Computed values of density, lattice parameter c and mean nearest-neighbour distance: crystals of space group Pmma

For each of 9 crystals of space group Pmma, the table gives density, lattice parameter c and mean nearest-neighbour distance. The values come from calculations with optB88-vdW, carried out in CP2K.

| crystal | density (g/cm³) | c (Å) | mean nearest-neighbour distance (Å) |
|---|---|---|---|
| Pt2SiGe | 12.7 | 5.0729 | 2.521 |
| Pd2SiGe | 8.2 | 5.1458 | 2.560 |
| TiPd | 8.2 | 4.8877 | 2.736 |
| WMoSe4 | 7.6 | 5.8012 | 2.560 |
| WMoS4 | 6.1 | 5.5473 | 2.425 |
| NbWS4 | 5.9 | 5.6936 | 2.437 |
| SiSn | 4.4 | 6.1398 | 2.554 |
| SiGe | 3.8 | 5.6115 | 2.409 |
| SiC | 3.1 | 4.9866 | 1.767 |

The mean nearest-neighbour distance is largest for TiPd (2.736 Å) and smallest for SiC (1.767 Å). The table shows a tendency for the mean nearest-neighbour distance to be larger in crystals whose density is higher. The tendency does not hold in every case. Compare Pt2SiGe and WMoSe4: the former has the higher density (12.7 g/cm³ against 7.6 g/cm³), but its mean nearest-neighbour distance is smaller (2.521 Å against 2.560 Å). Density: 6.1 g/cm³ (WMoS4) against 4.4 g/cm³ (SiSn). Mean nearest-neighbour distance: 2.425 Å (WMoS4) against 2.554 Å (SiSn). Here too the density of WMoS4 is higher and its mean nearest-neighbour distance is smaller, contrary to the tendency.